Mean nearest-neighbour distance and density of crystals that contain platinum

For 14 crystals that contain platinum, the mean nearest-neighbour distance and density were calculated with PBE, using CP2K. The results are gathered in the table below. The mean atomic mass follows from the formula alone, so it is not among the calculated results.

```
crystal      structure  mean atomic mass (u)  mean nearest-neighbour distance (Å)  density (g/cm³)
V2NiPtSi4           Pm                  58.5                                 2.38             6.79
MgPtSe2           C2/m                  94.3                                 2.58             7.20
SrPtSb3           I4mm                 129.6                                 2.87             7.58
Li2InPt          F-43m                  80.9                                 2.77             8.24
Ni2PdPtGe4          Pm                  88.7                                 2.43             9.56
Pd3PtGe4            Pm                 100.6                                 2.53             9.89
TiPtSi            Pnma                  90.3                                 2.48            10.00
Pt2Ru2Si3Ge         Pm                  93.6                                 2.44            10.47
TiPd2PtGe2        P2/m                 100.2                                 2.65            10.51
PtO2            rutile                  75.7                                 2.01            11.03
PtO2          P4_2/mnm                  75.7                                 2.01            11.04
PtGe              Pnma                 133.9                                 2.51            13.07
InPt         CsCl type                 154.9                                 2.88            14.00
Co2Pt4Ge3         Amm2                 124.0                                 2.45            14.04
```

- Crystals with a higher mean atomic mass tend to have a larger mean nearest-neighbour distance as well.
- An exception is Co2Pt4Ge3. Its mean atomic mass (124.0 u) is higher than that of Li2InPt (80.9 u), while its mean nearest-neighbour distance (2.45 Å) is smaller than that of Li2InPt (2.77 Å).
- A further exception is PtGe compared with TiPd2PtGe2: its mean atomic mass is higher (133.9 u against 100.2 u), yet its mean nearest-neighbour distance is smaller (2.51 Å against 2.65 Å).